Degree of spin polarisation near the Fermi level and density of states near the Fermi level for a set of crystals of four elements

Here we look at 10 crystals of four elements. Their degree of spin polarisation near the Fermi level and density of states near the Fermi level were calculated in GPAW 26.7.0 with PBEsol, and the table below shows the results.

| crystal | degree of spin polarisation (%) | DOS within 0.2 eV of the Fermi level (states/eV per atom) |
|---|---|---|
| AlCoCuRu (P4mm) | 39 | 1.17 |
| MnCoNiPd (P4mm) | 61 | 1.01 |
| MnGaFeCo (F-43m) | 90 | 0.98 |
| NbCo3Cu3Ru (P-4m2) | 40 | 0.96 |
| MnNiPdGe (F-43m) | 20 | 0.58 |
| MnAg2GeTe4 (I-42m) | 26 | 0.38 |
| TaFeSn2O6 (P4/mmm) | 55 | 0.33 |
| CaVPbO4 (I4mm) | 82 | 0.28 |
| TiFeSb2O6 (Pmm2) | 84 | 0.24 |
| VMnPb2O6 (Pmm2) | 10 | 0.22 |

The density of states near the Fermi level and the degree of spin polarisation near the Fermi level do not appear to be related in any clear way for these crystals. For the 4 crystals in the table that contain cobalt, the density of states near the Fermi level averages 1.03 states/eV per atom. The other crystals have a mean density of states near the Fermi level of 0.34 states/eV per atom.